## Computed mean nearest-neighbour distance, band gap and density across crystals of space group R3

For 17 crystals of space group R3, we calculated mean nearest-neighbour distance, band gap and density with PBEsol, using VASP 6.6.1. The results are given in the following table. The mean atomic mass listed in the table is not a calculated result. It follows directly from the chemical formula.

\begin{tabular}{lrrrr}
\hline
crystal & mean nearest-neighbour distance (Å) & mean atomic mass (u) & band gap (eV) & density (g/cm³) \\
\hline
GaAu4Pb & 2.777 & 177.47 & 0.00 & 15.128 \\
ZnCd5Te6 & 2.735 & 116.09 & 0.73 & 5.825 \\
CuAuSn2 & 2.635 & 124.48 & 0.00 & 10.100 \\
Si5Ge7 & 2.385 & 54.07 & 0.23 & 4.180 \\
TiNi4Si3 & 2.363 & 45.86 & 0.00 & 6.512 \\
Co3PdSi4 & 2.331 & 49.44 & 0.00 & 7.224 \\
Ni4Sb3S5 & 2.308 & 63.36 & 0.00 & 6.492 \\
Co4Se3S5 & 2.267 & 52.75 & 0.00 & 6.268 \\
Al2Cu3S6 & 2.224 & 39.72 & 0.00 & 3.527 \\
La2LuScO6 & 2.191 & 59.37 & 3.49 & 6.188 \\
YScGa2O6 & 2.011 & 36.93 & 3.48 & 5.458 \\
AlNiBi2O6 & 2.001 & 59.96 & 0.00 & 8.917 \\
YAlGaBiO6 & 1.996 & 49.06 & 2.90 & 7.385 \\
Sc4Al3GaO12 & 1.955 & 26.12 & 4.31 & 4.248 \\
AlAs2N3 & 1.902 & 36.47 & 0.00 & 4.625 \\
ZrCu2SiO6 & 1.872 & 34.24 & 0.00 & 5.729 \\
V2InTlO6 & 1.774 & 51.71 & 2.00 & 3.570 \\
\hline
\end{tabular}

- There is a general tendency for the mean atomic mass to be higher in crystals whose mean nearest-neighbour distance is larger.
- Not every pair follows the rule. For TiNi4Si3 the mean nearest-neighbour distance is 2.363 Å and for AlNiBi2O6 it is 2.001 Å, yet the mean atomic mass of TiNi4Si3 (45.86 u) is lower than that of AlNiBi2O6 (59.96 u).
- The largest mean nearest-neighbour distance in the table belongs to GaAu4Pb, at 2.777 Å, and the smallest to V2InTlO6, at 1.774 Å.